### Table of net spin moment per atom and degree of spin polarisation near the Fermi level, crystals that contain ruthenium

For 10 crystals that contain ruthenium, net spin moment per atom and degree of spin polarisation near the Fermi level were computed. The method was PBEsol, and the program was Quantum ESPRESSO 7.5. The table shows the results. The structures used here come from a relaxation with PBE. That step came first.

```json
[
  {"crystal": "BaRu2PbO6", "structure": "I-42m", "net moment per atom (μB)": 0.362, "degree of spin polarisation (%)": 15.3},
  {"crystal": "Sr2RuSnO6", "structure": "I4/m", "net moment per atom (μB)": 0.200, "degree of spin polarisation (%)": 99.4},
  {"crystal": "Sr2RuPbO6", "structure": "I4/m", "net moment per atom (μB)": 0.246, "degree of spin polarisation (%)": 10.8},
  {"crystal": "Co3Ru", "structure": "C2/m", "net moment per atom (μB)": 1.163, "degree of spin polarisation (%)": 22.9},
  {"crystal": "Sr2HfRuO6", "structure": "I4/m", "net moment per atom (μB)": 0.200, "degree of spin polarisation (%)": 96.4},
  {"crystal": "NiRu", "structure": "P3m1", "net moment per atom (μB)": 0.094, "degree of spin polarisation (%)": 10.4},
  {"crystal": "Co3RuSi3Ge", "structure": "R3", "net moment per atom (μB)": 0.110, "degree of spin polarisation (%)": 44.2},
  {"crystal": "Co3Ni3Ru2", "structure": "P4mm", "net moment per atom (μB)": 1.085, "degree of spin polarisation (%)": 13.2},
  {"crystal": "CoRu7", "structure": "Pmmm", "net moment per atom (μB)": 0.160, "degree of spin polarisation (%)": 6.9},
  {"crystal": "Ba2ZrRuO6", "structure": "Fm-3m", "net moment per atom (μB)": 0.200, "degree of spin polarisation (%)": 94.9}
]
```

Here the degree of spin polarisation near the Fermi level says little about the net spin moment per atom. No clear trend is seen. For the 4 crystals that contain cobalt, the net spin moment per atom averages 0.629 μB. For the remaining crystals it averages 0.217 μB.